## Calculated values of net spin moment per atom and band gap across crystals that contain manganese

Using VASP at the PBE+U level, we calculated the net spin moment per atom and band gap of 7 crystals that contain manganese. The results are tabulated below. Structural relaxation was carried out separately, using PBEsol, before the properties were calculated. The mean atomic mass in the table is not a calculated result but follows directly from the chemical formula.

```
crystal     structure  net moment per atom (μB)  band gap (eV)  mean atomic mass (u)
MnF2           rutile                     0.000            3.8                 30.98
Mn3NiF8          P2/m                     0.250            3.3                 31.29
MnNiF4           Cmmm                     0.500            3.3                 31.60
Mn3CuF8          P2/m                     0.333            0.2                 31.70
MnO              R-3m                     0.000            2.0                 35.47
MnZnCdS3         Imm2                     0.000            2.2                 54.82
MgSc4MnSe8      F-43m                     0.357            0.8                 63.63
```

The net spin moment per atom does not appear to follow the band gap in any consistent way here.